## Maximum zone-centre phonon frequency without LO shift and mean nearest-neighbour distance for a set of crystals of space group P6_3/mmc

Calculations with PBEsol in the unnamed code gave the maximum zone-centre phonon frequency without LO shift and mean nearest-neighbour distance of the 10 crystals of space group P6_3/mmc in this table. The formula alone fixes the mean atomic mass, so it is not a result of the calculations.

```
crystal,"max. phonon at Γ, no LO shift (cm⁻¹)",mean nearest-neighbour distance (Å),mean atomic mass (u)
LiNbO2,704,2.11,33.0
Sc2Si,329,2.77,39.3
RbScO2,590,2.23,40.6
SrO,317,2.45,51.8
BaPdO3,594,2.17,58.3
Co,255,2.44,58.9
CaCuAs,244,2.62,59.5
CaGa2,239,2.74,59.8
TaC,712,2.13,96.5
RbTlTe2,119,3.21,136.3
```

Where the maximum zone-centre phonon frequency without LO shift is higher, the mean nearest-neighbour distance tends to be smaller. An exception: Sc2Si has a higher maximum zone-centre phonon frequency without LO shift than Co (329 cm⁻¹ against 255 cm⁻¹), and still its mean nearest-neighbour distance of 2.77 Å is larger than that of Co, 2.44 Å.

At 712 cm⁻¹, the maximum zone-centre phonon frequency without LO shift of TaC is the highest. At 119 cm⁻¹, that of RbTlTe2 is the lowest. The mean maximum zone-centre phonon frequency without LO shift is 551 cm⁻¹ among the 4 crystals that contain oxygen and 316 cm⁻¹ among the rest.